**Lattice parameter c, formation energy and mean nearest-neighbour distance of crystals of space group I4_1/amd that contain nitrogen**

Each row of the table is one of 7 crystals of space group I4_1/amd that contain nitrogen, and the columns give the lattice parameter c, formation energy and mean nearest-neighbour distance. These values were obtained by calculation with PBEsol in GPAW 26.7.0.

| crystal | c (Å) | formation energy (eV/atom) | mean nearest-neighbour distance (Å) |
|---|---|---|---|
| ScAlN2 | 8.3598 | −1.5921 | 2.0418 |
| TiNbN2 | 8.5821 | −1.5636 | 2.1164 |
| Ti2N | 8.7804 | −1.4358 | 2.0341 |
| ScInN2 | 9.0643 | −0.9031 | 2.2274 |
| Ta2CN | 8.8660 | −0.8882 | 2.1717 |
| NbMoN2 | 8.6388 | −0.7278 | 2.1521 |
| Sn2N | 8.4811 | 0.3691 | 2.2745 |

Sort the rows by mean nearest-neighbour distance and the formation energy mostly climbs along with it, so a larger mean nearest-neighbour distance usually means a higher formation energy. ScInN2 and NbMoN2 run against this tendency. ScInN2 has the larger mean nearest-neighbour distance of the two (2.2274 Å and 2.1521 Å), while its formation energy is lower (−0.9031 eV/atom and −0.7278 eV/atom). The largest mean nearest-neighbour distance belongs to Sn2N (2.2745 Å), the smallest to Ti2N (2.0341 Å).